Computed distance to the site's neighbours, change in volume per atom and density of states near the Fermi level for point defects in crystals that contain gold

This table gives calculated distance to the site's neighbours, change in volume per atom and density of states near the Fermi level for 13 point defects in crystals that contain gold. The calculations used r2SCAN and were run in VASP.

| crystal | crystal structure | defect | mean distance to neighbours (Å) | change in volume (%) | DOS within 0.4 eV of the Fermi level (states/eV per atom) |
|---|---|---|---|---|---|
| Ta3Au | Pm-3n | W-doped, cell of 32 atoms | 3.010 | −0.4 | 1.06 |
| Au3Pt4 | R-3m | 25% Pd | 2.815 | −0.2 | 0.95 |
| TiAu | P4/nmm | 25% Ag | 2.993 | −0.1 | 0.54 |
| AuSb2 | Pa-3 | 12.5% Zn | 2.787 | −0.4 | 0.38 |
| CaCdAu2 | Heusler | Zn-doped, cell of 32 atoms | 3.036 | −0.1 | 0.36 |
| CuAu5Sn6 | P-3m1 | 20% Zn | 2.774 | −0.8 | 0.34 |
| AuSn | NiAs type | 6.25% Y | 2.954 | 0.5 | 0.34 |
| Au5Sn | R32 | 20% Pd | 2.930 | −3.0 | 0.32 |
| In2Au | antifluorite | 25% Ag | 2.852 | 0.7 | 0.32 |
| InAu3 | Pmmn | 25% Cd | 2.956 | −0.5 | 0.30 |
| CuAu | P4/mmm | 25% Ag | 2.745 | −0.2 | 0.29 |
| MgAu | CsCl type | Cu-doped, cell of 32 atoms | 2.807 | −0.7 | 0.27 |
| GaAu | Pnma | 6.25% Si | 2.713 | −0.1 | 0.26 |

By change in volume per atom, In2Au with 25% Ag comes out on top with 0.7 % and Au5Sn with 20% Pd at the bottom with −3.0 %. Knowing the change in volume per atom of a crystal in this table says little about its distance to the site's neighbours. Averaged over the 3 crystals that contain tin, the change in volume per atom is −1.1 %. For the others it is −0.2 %.